This table contains 10 crystals of space group I4/mmm. Their mean nearest-neighbour distance and Fermi velocity were not taken from experiment but calculated with LDA in GPAW 26.7.0.

```
crystal  mean nearest-neighbour distance (Å)  mean Fermi velocity (×10⁵ m/s)
MnGaNi2                                 2.47                            3.09
CuPd2                                   2.58                            3.21
TaAl3                                   2.69                            3.27
Al2Co                                   2.46                            3.50
TiAl3                                   2.67                            4.66
ScAu2                                   2.83                            5.83
Re2W                                    2.66                            6.71
HgSe                                    2.77                            7.57
MgIn2                                   3.10                           11.22
Al3Cu                                   2.73                           12.42
```

A tendency is seen for the Fermi velocity to be higher where the mean nearest-neighbour distance is larger. An exception to this tendency is CuPd2: its mean nearest-neighbour distance is larger than that of Al2Co (2.58 Å against 2.46 Å), yet its Fermi velocity is lower (3.21 ×10⁵ m/s against 3.50 ×10⁵ m/s). Among the listed crystals, the mean nearest-neighbour distance of MgIn2 is largest and that of Al2Co is smallest, with 3.10 Å and 2.46 Å respectively.